The table lists the calculated density and volume per atom of 11 crystals of three elements, obtained at the PBE+SOC level with the unnamed plane-wave code. The average atomic mass came from the formula alone, not from the calculations.

\begin{tabular}{lrrr}
\hline
crystal & mean atomic mass (u) & density (g/cm³) & volume per atom (Å³) \\
\hline
CsSnBr3 (cubic perovskite) & 98.3 & 3.982 & 40.98 \\
Ba2TeS (R-3m) & 108.6 & 4.716 & 38.23 \\
PdIrSi4 (P4/mmm) & 68.5 & 7.174 & 15.86 \\
BaZrO3 (cubic perovskite) & 55.3 & 6.074 & 15.12 \\
BaZrO3 (Pmm2) & 55.3 & 6.080 & 15.11 \\
Cd3HgO4 (Pm-3m) & 75.2 & 8.986 & 13.90 \\
BaTiO3 (P4mm) & 46.6 & 5.802 & 13.35 \\
KTaO3 (cubic perovskite) & 53.6 & 6.836 & 13.02 \\
SrTiO3 (cubic perovskite) & 36.7 & 4.995 & 12.20 \\
CuCrO2 (R-3m) & 36.9 & 5.465 & 11.21 \\
CuCrO2 (R3m) & 36.9 & 5.465 & 11.21 \\
\hline
\end{tabular}

The densities did not follow the volumes per atom in any evident way. Density was worked out as mean atomic mass divided by volume per atom. The factor 1.6605 turned a result in u per Å³ into g/cm³.